# Crystals of three elements: minimum optical phonon frequency and elastic constant C44

The minimum optical phonon frequency and elastic constant C44 of 16 crystals of three elements were calculated with PET-OMAD-S, using UPET, and are given in the table.

<table>
<tr><th>crystal</th><th>structure</th><th>min. optical phonon at Γ (cm⁻¹)</th><th>C44 (GPa)</th></tr>
<tr><td>AlCuAg</td><td>half-Heusler</td><td>175.03</td><td>8</td></tr>
<tr><td>Si3Ge3N8</td><td>R3</td><td>165.21</td><td>102</td></tr>
<tr><td>K2HgO2</td><td>I4/mmm</td><td>83.30</td><td>11</td></tr>
<tr><td>TaNb4C5</td><td>R-3m</td><td>83.08</td><td>174</td></tr>
<tr><td>AgSbTe2</td><td>R-3m</td><td>76.31</td><td>31</td></tr>
<tr><td>In6MoO12</td><td>R-3</td><td>65.55</td><td>73</td></tr>
<tr><td>CaCd2As2</td><td>P-3m1</td><td>64.51</td><td>27</td></tr>
<tr><td>Sr6GaP5</td><td>P6_3/mcm</td><td>50.34</td><td>21</td></tr>
<tr><td>LaSc2N3</td><td>P-3m1</td><td>48.68</td><td>97</td></tr>
<tr><td>Cu5PdSn6</td><td>P-3m1</td><td>47.93</td><td>48</td></tr>
<tr><td>Ge2PbC</td><td>P-6m2</td><td>33.58</td><td>28</td></tr>
<tr><td>CaHg2Bi2</td><td>P-3m1</td><td>31.48</td><td>1</td></tr>
<tr><td>YMo4N5</td><td>P4/mmm</td><td>26.73</td><td>14</td></tr>
<tr><td>In5Sb3As2</td><td>R3m</td><td>26.58</td><td>19</td></tr>
<tr><td>Mg6AsP3</td><td>R-3m</td><td>-49.19</td><td>41</td></tr>
<tr><td>MoTeO6</td><td>P4/mmm</td><td>-375.08</td><td>59</td></tr>
</table>

Between elastic constant C44 and minimum optical phonon frequency the table shows no evident link. The 3 crystals that contain molybdenum have a mean minimum optical phonon frequency of -94.27 cm⁻¹, the rest 64.37 cm⁻¹.

Negative frequencies in the table stand for imaginary modes, so the structure is not stable in this form.